Comparison of crystals of space group P-3m1 by calculated band gap, mean nearest-neighbour distance and Debye temperature

For 8 crystals of space group P-3m1, the band gap, mean nearest-neighbour distance and Debye temperature were calculated with PBEsol using Quantum ESPRESSO 7.5, and the results are given in the table.

\begin{tabular}{lrrr}
\hline
crystal & band gap (eV) & mean nearest-neighbour distance (Å) & elastic Debye temperature (K) \\
\hline
Y3MgTl2 & 0.0 & 3.1513 & 222.9 \\
Al2InNi3 & 0.0 & 2.4649 & 407.9 \\
Y3AgIr2 & 0.0 & 2.9542 & 254.3 \\
CaBe2N2 & 1.9 & 1.8782 & 1068.5 \\
CsAu3Se2 & 1.4 & 2.6551 & 95.2 \\
MgB2C2 & 2.0 & 1.7845 & 1283.9 \\
AlIn2As3 & 0.0 & 2.7255 & 240.6 \\
Ba2SrHg3 & 0.0 & 3.4522 & 146.7 \\
\hline
\end{tabular}

Crystals with a larger mean nearest-neighbour distance tend to have a lower Debye temperature. An exception to this tendency is provided by Y3MgTl2 and CsAu3Se2: Y3MgTl2 has the larger mean nearest-neighbour distance of the two (3.1513 Å against 2.6551 Å), yet its Debye temperature (222.9 K) is higher than that of CsAu3Se2 (95.2 K). Values of the Debye temperature range from 95.2 K for CsAu3Se2 to 1283.9 K for MgB2C2.

Band gaps calculated with PBEsol are usually smaller than measured ones.